Table of crystals that contain selenium with their computed density, volume per atom and formation energy

What you see in the table are the density, volume per atom and formation energy of 9 crystals that contain selenium, calculated with LDA using SIESTA. We didn't compute the mean atomic mass. It is set by the formula of each crystal.

| crystal | density (g/cm³) | volume per atom (Å³) | mean atomic mass (u) | formation energy (eV/atom) |
|---|---|---|---|---|
| CuAgHgSnSe4 (Aem2) | 6.54 | 25.6 | 100.83 | -0.1106 |
| Cd2PbTe2Se (Imm2) | 6.08 | 34.9 | 127.70 | -0.2500 |
| Zn2Cd4Te3Se3 (P3m1) | 5.97 | 27.8 | 100.01 | -0.3282 |
| GaInTeSe (Cm) | 5.59 | 29.0 | 97.78 | -0.3906 |
| TaMo3Te3Se5 (Pm) | 7.94 | 21.7 | 103.87 | -0.5076 |
| ZnIn2Se4 (I-4) | 5.69 | 25.5 | 87.27 | -0.5567 |
| NbVSe4 (P-6m2) | 6.34 | 20.1 | 76.62 | -0.8035 |
| Mg2ZnTeSe2 (Immm) | 5.24 | 21.1 | 66.59 | -0.8505 |
| ZrHf3Se8 (P-3m1) | 7.55 | 23.1 | 104.87 | -1.3817 |

Roughly speaking, the crystals that have the higher density are also the ones with the higher mean atomic mass, though there are exceptions. One pair that breaks the pattern is CuAgHgSnSe4 and Cd2PbTe2Se. The density of CuAgHgSnSe4 is 6.54 g/cm³ and that of Cd2PbTe2Se is 6.08 g/cm³, yet the mean atomic mass of CuAgHgSnSe4, 100.83 u, is lower than the 127.70 u of Cd2PbTe2Se. You might expect Cd2PbTe2Se to be denser than CuAgHgSnSe4, given its heavier atoms. But they take up more room, 34.9 Å³ per atom compared with 25.6 Å³, and since density is mean atomic mass over volume per atom, this decides it. NbVSe4 and Zn2Cd4Te3Se3 break the pattern too. NbVSe4 has the higher density of the two (6.34 g/cm³ against 5.97 g/cm³), but its mean atomic mass of 76.62 u is lower than the 100.01 u of Zn2Cd4Te3Se3. Why is Zn2Cd4Te3Se3 less dense than NbVSe4 when its atoms are heavier? They take up more room (27.8 Å³ per atom against 20.1 Å³), and density is mean atomic mass over volume per atom. That fully accounts for it. The density spans from 5.24 g/cm³ for Mg2ZnTeSe2 up to 7.94 g/cm³ for TaMo3Te3Se5.